For 10 crystals that contain indium, the band gaps were calculated in GPAW at the HSE06@PBE level and are listed in the table. The crystal structures were relaxed beforehand with LDA. The column for mean atomic mass is taken from the formula of each crystal rather than calculated.

\begin{tabular}{lrrr}
\hline
crystal & structure & mean atomic mass (u) & band gap (eV) \\
\hline
AlGa2InSb4 & Cm & 96.0 & 0.797 \\
In3AsP2 & Imm2 & 80.2 & 1.091 \\
In5BN6 & P31m & 55.7 & 1.172 \\
GaInN2 & Pmc2\_1 & 53.1 & 1.687 \\
GaInP2 & Pmn2\_1 & 61.6 & 1.775 \\
YGaInN3 & Cm & 52.6 & 2.887 \\
Al2GaInN4 & P-42m & 36.8 & 3.259 \\
InHO2 & Pnnm & 37.0 & 3.786 \\
InHO2 & Pmn2\_1 & 37.0 & 3.787 \\
AlInO3 & R3c & 38.0 & 4.278 \\
\hline
\end{tabular}

The largest band gap in the table belongs to AlInO3 (4.278 eV), the smallest to AlGa2InSb4 (0.797 eV). The mean atomic mass mostly runs against the band gap. A crystal whose band gap is larger usually has a lower mean atomic mass. An exception appears with AlInO3, whose band gap of 4.278 eV exceeds that of Al2GaInN4 (3.259 eV). Its mean atomic mass, 38.0 u, is nevertheless higher than that of Al2GaInN4, 36.8 u. The 3 crystals that contain oxygen have a mean band gap of 3.950 eV, the others one of 1.810 eV.